For 18 films with (110) faces that contain gold, the surface energy and mean nearest-neighbour distance were calculated with PET-OMAD-S using UPET, and the results are collected in the following table.

| crystal | crystal structure | film | surface energy (J/m²) | mean nearest-neighbour distance (Å) |
|---|---|---|---|---|
| V8Au(110) | I4/mmm | 18.8 Å | 2.9 | 2.52 |
| Cu2AuSn3(110) | C2/m | 4.1 Å | 0.8 | 2.56 |
| Ti2CuAu(110) | P4mm | 6.8 Å | 1.8 | 2.58 |
| Cu2AuSn(110) | Cmcm | 10.0 Å | 0.7 | 2.59 |
| CuAu(110) | P4/mmm | 4.0 Å | 1.4 | 2.60 |
| CuAu3(110) | P4/mmm | 4.1 Å | 1.3 | 2.65 |
| LiInCuAu(110) | F-43m | 8.8 Å | 0.9 | 2.65 |
| Zn2AgAu(110) | Heusler | 8.8 Å | 1.0 | 2.66 |
| CuAu2Sn(110) | P4mm | 7.5 Å | 0.6 | 2.68 |
| AlAu2(110) | I4/mmm | 9.4 Å | 0.8 | 2.73 |
| ScAuSn(110) | half-Heusler | 6.8 Å | 1.4 | 2.73 |
| LuAuSn(110) | half-Heusler | 4.7 Å | 1.2 | 2.75 |
| AuPt(110) | P4/mmm | 6.0 Å | 1.6 | 2.76 |
| Au(110) | fcc | 5.7 Å | 1.2 | 2.76 |
| MgAu(110) | CsCl type | 20.8 Å | 0.9 | 2.80 |
| NaAuPb(110) | Fmmm | 9.8 Å | 0.5 | 2.88 |
| InAu(110) | P4/mmm | 10.4 Å | 0.5 | 2.89 |
| Zr4AgAu(110) | P4/mmm | 9.2 Å | 1.7 | 2.90 |

Judging from these values, surface energy and mean nearest-neighbour distance are not related in any evident manner. At one end of the range lies Zr4AgAu(110), with a mean nearest-neighbour distance of 2.90 Å. At the other lies V8Au(110), with 2.52 Å.